# Calculated change in volume per atom and distance to the site's neighbours of point defects in crystals that contain sulfur

The table lists the change in volume per atom and distance to the site's neighbours of 12 point defects in crystals that contain sulfur. All values were calculated with MACE-MPA-0 in MACE.

```
crystal    crystal structure                                          defect  change in volume (%)  mean distance to neighbours (Å)
TiS                NiAs type                      Pb-doped, cell of 36 atoms                   3.5                            2.710
Al2CdS4               spinel                      Bi-doped, cell of 28 atoms                   2.9                            2.643
HgS                   P3_221                      Sb-doped, cell of 24 atoms                   2.0                            2.680
Li2GePbS4              I-42m                      Al-doped, cell of 32 atoms                   1.3                            2.256
Ga2TeS2               I4_1md                       P-doped, cell of 30 atoms                   1.0                            2.335
HfSn3S8                 R-3m                      Sb-doped, cell of 24 atoms                   0.6                            2.610
Al2S3                   R-3c                      Cl-doped, cell of 30 atoms                   0.5                            2.628
AlAgSeS                  R3m  25% Zn, +3% biaxial strain in the (0001) plane                   0.5                            2.272
ZnS              zinc blende                                        6.25% Rh                   0.3                            2.369
Ti4BS2N                P-3m1                       C-doped, cell of 32 atoms                   0.2                            2.142
Ga2Se2S                 Imm2                      As-doped, cell of 45 atoms                   0.1                            2.446
Cu2ZnSnS4                I-4                       O-doped, cell of 32 atoms                  −2.4                            2.176
```

The table shows a link between the two properties. A larger distance to the site's neighbours mostly comes with a larger change in volume per atom. As-doped Ga2Se2S and Al-doped Li2GePbS4 go against this tendency. The distance to the site's neighbours of As-doped Ga2Se2S is larger, 2.446 Å against 2.256 Å. Yet its change in volume per atom is smaller, 0.1 % against 1.3 %. The change in volume per atom ranges from −2.4 % for O-doped Cu2ZnSnS4 to 3.5 % for Pb-doped TiS. The distance to the site's neighbours is almost equal for Bi-doped Al2CdS4 (2.643 Å) and Cl-doped Al2S3 (2.628 Å). The change in volume per atom, however, is 2.9 % for Bi-doped Al2CdS4 and 0.5 % for Cl-doped Al2S3.